## Crystals of four elements: effective electron mass, formation energy and minimum direct gap

The table below lists 14 crystals of four elements with their effective electron mass, formation energy and minimum direct gap, all calculated with PBE in SIESTA 5.4.2.

| crystal | electron mass (mₑ) | formation energy (eV/atom) | minimum direct gap (eV) |
|---|---|---|---|
| Lu2ScAlO6 (P4/mmm) | 0.470 | -3.046 | 2.7 |
| SiGeSnO6 (P2) | 0.532 | -1.649 | 2.5 |
| ZrHf2TiO8 (Pmm2) | 1.274 | -3.349 | 2.3 |
| Ba2Hf2SO5 (I4/mmm) | 0.423 | -3.123 | 2.1 |
| Sr3HfTi2O9 (P4/mmm) | 0.647 | -3.299 | 2.1 |
| YScInN3 (P3m1) | 0.460 | -1.275 | 2.0 |
| BaSrAsI (R3m) | 0.479 | -1.687 | 1.9 |
| Y3AlGa2N6 (Cm) | 0.239 | -1.217 | 1.8 |
| MgZnIn4O8 (F-43m) | 0.194 | -1.702 | 1.5 |
| Cs2SnPbCl6 (P4/mmm) | 0.229 | -1.685 | 1.3 |
| SiGe4SnN8 (R3m) | 0.152 | -0.150 | 1.3 |
| Mg2Be2TeSe3 (R3m) | 0.192 | -0.711 | 1.2 |
| Li2YTe2F (Cmmm) | 0.315 | -1.702 | 1.0 |
| LiGaTeS (Aem2) | 0.253 | -0.783 | 0.8 |

There is a tendency for the minimum direct gap to be larger where the effective electron mass is larger. The trend breaks for Li2YTe2F and MgZnIn4O8. Although Li2YTe2F has the larger effective electron mass of the two (0.315 mₑ and 0.194 mₑ), its minimum direct gap is smaller, at 1.0 eV against 1.5 eV. The trend also fails for LiGaTeS and SiGe4SnN8. For LiGaTeS the effective electron mass is 0.253 mₑ, against 0.152 mₑ for SiGe4SnN8, so its effective electron mass is larger. Its minimum direct gap, however, is smaller: 0.8 eV compared with 1.3 eV. A close match in effective electron mass does not mean a close minimum direct gap. Lu2ScAlO6 and BaSrAsI have 0.470 mₑ and 0.479 mₑ, but 2.7 eV and 1.9 eV. The mean effective electron mass is 0.781 mₑ among the 3 crystals that contain hafnium and 0.320 mₑ among the others. Of all entries, ZrHf2TiO8 has the largest effective electron mass (1.274 mₑ), while the effective electron mass of SiGe4SnN8 is smallest (0.152 mₑ).